Computed ionisation energy, electron affinity and band gap of films that contain selenium

GPAW was used to compute the ionisation energy, electron affinity and band gap of 20 films that contain selenium with HSE06@PBE. The table collects the results. The structures themselves were not relaxed here. That was done before, with PBE.

```
crystal            crystal structure                     film  ionisation energy (eV)  electron affinity (eV)  band gap (eV)
MgZn2SeS2(100)                 I-4m2                    4.0 Å                    6.69                    3.01          3.686
Li2Nb2SeO5(10-11)                  –   9 Å, Se at the surface                    7.25                    3.85          3.402
ZnCdSe2(11-20)                  P3m1                    4.2 Å                    6.66                    3.44          3.219
MgZnSe2(11-20)                   R3m                   12.4 Å                    6.59                    3.65          2.943
Zn4Te2SeS(010)                    Cm                   10.4 Å                    6.05                    3.47          2.589
Cd2HgSeS2(11-20)                P3m1                    4.3 Å                    6.39                    3.87          2.523
ZnCdTeSe(11-20)                 P3m1                    6.5 Å                    6.16                    3.65          2.512
Zn2TeSe(11-20)                   R3m                    8.4 Å                    6.00                    3.53          2.469
BaAg2SnSe4(010)                 I222                    7.7 Å                    6.33                    3.90          2.436
Cd4Te3Se(010)                     Cm                    6.9 Å                    6.00                    3.67          2.322
BeCd2Se2S(010)                  Imm2                   18.4 Å                    5.99                    3.94          2.047
Cd2TeSe(110)                       –   9 Å, Te at the surface                    5.71                    3.86          1.858
CdSe(110)                          –  13 Å, Se at the surface                    6.25                    4.44          1.807
Li3LaSeC(11-20)                 P3m1                    8.1 Å                    3.60                    1.84          1.758
Pb6SeS5(10-10)                 P-3m1                    7.4 Å                    5.55                    4.00          1.549
Pb5SeS4(100)                    C2/m                   18.5 Å                    5.00                    3.77          1.227
SnSe2(001)                     Fd-3m                    8.3 Å                    6.18                    5.16          1.025
GeSn2Te2Se(11-20)               P3m1                    6.5 Å                    4.90                    4.00          0.900
Te5Se(100)                        C2                   17.5 Å                    5.28                    4.57          0.711
Pb3Te2Se(10-10)                P-3m1                    3.9 Å                    4.53                    3.94          0.589
```

The ionisation energy ranges from 3.60 eV for Li3LaSeC(11-20) up to 7.25 eV for Li2Nb2SeO5(10-11). As a rule, the band gap goes up with the ionisation energy. It is a tendency, not a law. Not every crystal fits. SnSe2(001) has a higher ionisation energy than BeCd2Se2S(010), 6.18 eV against 5.99 eV. Yet its band gap is smaller, 1.025 eV against 2.047 eV. Group the crystals by whether they contain lead. The 3 that do have a mean ionisation energy of 5.03 eV. The others have 6.00 eV. Similar ionisation energy does not mean similar band gap. ZnCdTeSe(11-20) and SnSe2(001) show this, with an ionisation energy of 6.16 eV and 6.18 eV but a band gap of 2.512 eV and 1.025 eV.